The outward shift of the neighbours and maximum shift of a host atom tabulated here were calculated for 9 point defects in crystals that contain arsenic. The calculations used PBEsol and were run in the unnamed plane-wave code.

```
crystal      crystal structure                                                    defect  mean outward shift of neighbours (Å)  max. shift of a host atom (Å)
Ga7Sb4As3                   Cm                Ga vacancy (site 4 of 7), cell of 27 atoms                                 −0.35                           0.40
InBiSbAs                   R3m                       As-on-In antisite, cell of 28 atoms                                 −0.08                           0.16
GaIn3As4                  Amm2      As vacancy (next to 2 Ga and 2 In), cell of 31 atoms                                 −0.04                           0.55
CsCd4As3                  R-3m                              Cs vacancy, cell of 31 atoms                                 −0.01                           0.04
As2Se3                       –  As-on-Se antisite (site 1 of 2), sheet, cell of 30 atoms                                  0.02                           0.17
AlIn4As2P3                 R3m         In-on-As antisite (site 2 of 2), cell of 30 atoms                                  0.11                           0.24
Sr2Au2AsP                P-6m2                       Au-on-As antisite, cell of 24 atoms                                  0.13                           0.13
Ga3In3SbAs5               P3m1         Sb-on-Ga antisite (site 1 of 3), cell of 48 atoms                                  0.20                           0.26
TiAsCl                       –                Ti-on-Cl antisite, sheet, cell of 36 atoms                                  0.76                           0.76
```

The maximum shift of a host atom and the outward shift of the neighbours do not appear to be related in any consistent way here. Of the crystals listed, the Ti-on-Cl antisite in TiAsCl has the largest maximum shift of a host atom, at 0.76 Å, and the Cs vacancy in CsCd4As3 the smallest maximum shift of a host atom, at 0.04 Å.